Table: Fermi velocity, lattice parameter a and density of states near the Fermi level of crystals of the Cu3Au type

This table collects calculated Fermi velocity, lattice parameter a and density of states near the Fermi level for 11 crystals of the Cu3Au type. The calculations used r2SCAN+rVV10 and were carried out in VASP.

```
crystal  mean Fermi velocity (×10⁵ m/s)  a (Å)  DOS within 0.2 eV of the Fermi level (states/eV per atom)
Ni3Si                               1.6  3.459                                                      0.543
Ti3Ag                               1.6  4.067                                                      1.710
ZrHg3                               4.0  4.398                                                      0.814
MnFe3                               4.2  3.699                                                      0.619
HfZn3                               5.1  3.980                                                      0.573
TaRu3                               5.1  3.870                                                      1.048
YAl3                                8.6  4.234                                                      0.283
Li3Hg                               8.8  4.097                                                      0.342
Al3Ir                               9.9  3.839                                                      0.249
MgAg3                              12.8  4.100                                                      0.273
Al3Ag                              13.5  4.026                                                      0.322
```

The largest and smallest values of lattice parameter a are found for ZrHg3 (4.398 Å) and Ni3Si (3.459 Å) respectively. Sorting by lattice parameter a does not produce any recognizable order in the Fermi velocity. With lattice parameter a values of 4.067 Å and 4.097 Å, Ti3Ag and Li3Hg are close in lattice parameter a. Their Fermi velocity values, 1.6 ×10⁵ m/s and 8.8 ×10⁵ m/s, are not.